For 9 crystals that contain molybdenum we computed the elastic constant C33 and mean nearest-neighbour distance with PET-OMat-S in UPET, and the results are collected in the table.

```
crystal,C33 (GPa),mean nearest-neighbour distance (Å)
Li4MoO4 (I4/m),90.2,1.93
MoGe2C3 (P6_3mc),376.3,2.00
TaMoN (R3m),388.2,2.16
ZrTiMoN3 (P3m1),364.1,2.17
NbMo2CN2 (P-6m2),767.4,2.20
TaMoC2 (P4/mmm),630.1,2.21
Ru3MoSi4 (P-6m2),396.2,2.48
AlCo6Mo (P4/mmm),250.0,2.52
PdMoSi2 (P4/mmm),314.3,2.61
```

The mean nearest-neighbour distance spans the range from 1.93 Å for Li4MoO4 to 2.61 Å for PdMoSi2. The mean nearest-neighbour distance does not follow the elastic constant C33 in any clear way across these crystals.